Here we look at 6 crystals of space group P-3m1. For each one, the table gives the elastic constant C33 and bulk modulus, calculated with rVV10 using VASP 6.6.1.

```
crystal    C33 (GPa)  bulk modulus (GPa)
Al2Cd2Se5         58                40.3
FeH2O2            75                55.6
Si2SeS3           38                44.1
NiH2O2            73                67.2
MgH2O2            76                58.0
Zn2Al2Se5         63                41.8
```

- The elastic constant C33 runs from 38 GPa for Si2SeS3 up to 76 GPa for MgH2O2.
- Crystals with a higher bulk modulus mostly have a higher elastic constant C33 as well.
- Si2SeS3 and Al2Cd2Se5 go against this. With 44.1 GPa, Si2SeS3 has the higher bulk modulus (for Al2Cd2Se5 it is 40.3 GPa), but the elastic constant C33 of Si2SeS3, 38 GPa, is lower than that of Al2Cd2Se5, 58 GPa.
- The crystals that contain selenium, 3 in all, have a mean elastic constant C33 of 53 GPa, while the other crystals have a mean of 75 GPa.